For 15 crystals of space group C2/m that contain carbon, the density, mean nearest-neighbour distance and formation energy were calculated with r2SCAN in VASP. The values are collected in the following table.

| crystal | density (g/cm³) | mean nearest-neighbour distance (Å) | formation energy (eV/atom) |
|---|---|---|---|
| Hf6CN5 | 13.70 | 2.2414 | -1.89 |
| Zr6CN5 | 7.11 | 2.2844 | -1.86 |
| Ti6CN5 | 5.30 | 2.1031 | -1.85 |
| Hf3CN2 | 13.48 | 2.2534 | -1.78 |
| ZrHf2C2N | 10.91 | 2.2973 | -1.49 |
| Hf3Nb3C2N4 | 10.90 | 2.2214 | -1.42 |
| Hf6Al2CN | 11.33 | 2.3740 | -0.91 |
| Ta2VC3 | 11.82 | 2.1685 | -0.65 |
| Ta2NbW2C5 | 13.46 | 2.1793 | -0.34 |
| TaMoC2 | 11.52 | 2.1468 | -0.32 |
| ZrAlW2C4 | 10.32 | 2.1642 | -0.21 |
| W6C5 | 15.99 | 2.1493 | 0.10 |
| Cr6C5 | 6.08 | 1.8887 | 0.11 |
| WCS | 10.62 | 2.0700 | 0.29 |
| GeSiC2 | 4.31 | 1.7729 | 0.51 |

Of all entries, Hf6Al2CN shows the largest mean nearest-neighbour distance and GeSiC2 the smallest, with values of 2.3740 Å and 1.7729 Å. In general, a larger mean nearest-neighbour distance goes with a lower formation energy, although the trend is not strict. Ta2NbW2C5 and Ti6CN5 run against this tendency. Ta2NbW2C5 has the larger mean nearest-neighbour distance of the two (2.1793 Å and 2.1031 Å), while its formation energy is higher (-0.34 eV/atom and -1.85 eV/atom). When one element is exchanged for the next member further down its group, as in Ti6CN5 2.1031 Å, Zr6CN5 2.2844 Å, Hf6CN5 2.2414 Å, the mean nearest-neighbour distance changes direction along the way.